Computed values for crystals of space group Immm: density and longitudinal speed of sound

For 11 crystals of space group Immm, we collect here the density and longitudinal speed of sound as calculated with PBEsol using VASP.

\begin{tabular}{lrr}
\hline
crystal & density (g/cm³) & longitudinal speed of sound (km/s) \\
\hline
AgW3 & 17.2 & 4.7 \\
VMo3 & 9.6 & 6.6 \\
NiCu2 & 9.4 & 5.5 \\
HfTi2N3 & 8.7 & 7.8 \\
Li2PtO2 & 7.7 & 4.6 \\
YIn2N3 & 7.6 & 6.3 \\
Sn3PbO8 & 7.5 & 6.0 \\
AlIn2N3 & 7.4 & 7.0 \\
YGa2N3 & 6.7 & 6.7 \\
Ag5I2Cl3 & 6.5 & 3.2 \\
Mg3Te2Se & 4.7 & 4.6 \\
\hline
\end{tabular}

At one end of the range sits AgW3, with a density of 17.2 g/cm³. At the other end is Mg3Te2Se, with 4.7 g/cm³. The longitudinal speed of sound does not follow the density in any clear way across this set.